# Table of band gaps for crystals of space group R3c

For 10 crystals of space group R3c, band gaps were calculated with LDA using PySCF. The results are listed below. All structures had been relaxed with PBEsol before these calculations. Unlike the other columns, mean atomic mass follows from the formula alone.

| crystal | band gap (eV) | mean atomic mass (u) |
|---|---|---|
| AlInO3 | 2.342 | 38.0 |
| BiFeO3 | 0.000 | 62.6 |
| RuBiO3 | 0.000 | 71.6 |
| SrTiO3 | 2.029 | 36.7 |
| Au3AsS3 | 1.091 | 108.9 |
| Li3BiS3 | 2.387 | 46.6 |
| GaInO3 | 1.592 | 46.5 |
| SrZrO3 | 3.606 | 45.4 |
| Li3BiTe3 | 1.366 | 87.5 |
| Au3PS3 | 1.376 | 102.6 |

Crystals with a larger band gap mostly have a lower mean atomic mass. Au3PS3 and BiFeO3 run against this tendency. Au3PS3 has the larger band gap, 1.376 eV against 0.000 eV, yet its mean atomic mass is higher: 102.6 u against 62.6 u. Another exception: Li3BiS3 has a larger band gap than SrTiO3 (2.387 eV versus 2.029 eV), while its mean atomic mass is higher (46.6 u versus 36.7 u). Mean band gap is 0.938 eV for the 4 crystals that contain bismuth and 2.006 eV for the rest.